The mean nearest-neighbour distance and density of crystals that contain arsenic

We calculate the mean nearest-neighbour distance and density of 12 crystals that contain arsenic with PBE+D4 in CP2K, and the following table reports the results. We derive the mean atomic mass from the formula alone, not from the calculations.

| crystal | structure | mean atomic mass (u) | mean nearest-neighbour distance (Å) | density (g/cm³) |
|---|---|---|---|---|
| GaBAsN | P-6m2 | 42.37 | 1.9011 | 4.53 |
| In2SbAs | P-4m2 | 106.58 | 2.7207 | 5.53 |
| In4SbAsP2 | Pmm2 | 89.74 | 2.6316 | 5.18 |
| Al3SbAs2 | Cm | 58.76 | 2.4891 | 3.93 |
| AlBAs2 | P-3m1 | 46.91 | 2.1712 | 4.46 |
| AlGa2As2N | Imm2 | 55.05 | 2.2232 | 5.03 |
| AlAs | zinc blende | 50.95 | 2.4560 | 3.71 |
| GaIn7As8 | Pm | 92.05 | 2.6065 | 5.44 |
| Al2Ga2AsP3 | Pmm2 | 45.16 | 2.3700 | 3.59 |
| Al2GaInAsP3 | Pmm2 | 50.79 | 2.3932 | 3.81 |
| As2Te3 | C2/m | 106.53 | 2.7627 | 6.29 |
| LaAs | rock salt | 106.92 | 3.0729 | 6.12 |

A larger mean nearest-neighbour distance tends to go with a higher mean atomic mass in this table. Compare Al2GaInAsP3 with AlGa2As2N. The mean nearest-neighbour distance of Al2GaInAsP3 is larger (2.3932 Å against 2.2232 Å), while its mean atomic mass is lower (50.79 u against 55.05 u). LaAs shows the largest mean nearest-neighbour distance in the table (3.0729 Å), while GaBAsN shows the smallest (1.9011 Å).